## Worked example: Fermi velocity, net spin moment per atom and degree of spin polarisation near the Fermi level of crystals that contain cobalt

Using GPAW at the LDA level, we computed the Fermi velocity, net spin moment per atom and degree of spin polarisation near the Fermi level of 10 crystals that contain cobalt. The table collects these results.

```
crystal	structure	mean Fermi velocity (×10⁵ m/s)	net moment per atom (μB)	degree of spin polarisation (%)
MnCoRhGe	F-43m	4.41	1.24	27.3
Al2Co	P-3m1	4.28	0.07	0.5
In2CoNi	P4/mmm	4.24	0.11	3.1
Co3Pd	Pmm2	3.18	1.32	61.2
CoMo	CsCl type	2.72	0.63	33.8
ZnCoO2	P-6m2	1.70	0.72	68.8
AlCoNi	half-Heusler	1.63	0.45	68.5
CoCu2	fluorite	1.44	0.48	76.3
ZnCoO2	P3m1	1.30	0.68	54.4
CrGaCo2	Heusler	1.25	0.75	95.1
```

In most cases, the crystal with the higher Fermi velocity has the lower degree of spin polarisation near the Fermi level. ZnCoO2 (P-6m2) and ZnCoO2 (P3m1) go against this. The Fermi velocity is higher for ZnCoO2 (P-6m2) (1.70 ×10⁵ m/s) than for ZnCoO2 (P3m1) (1.30 ×10⁵ m/s), whereas the degree of spin polarisation near the Fermi level of ZnCoO2 (P-6m2), 68.8 %, is higher than that of ZnCoO2 (P3m1), 54.4 %. The Fermi velocity is highest for MnCoRhGe, at 4.41 ×10⁵ m/s, and lowest for CrGaCo2, at 1.25 ×10⁵ m/s.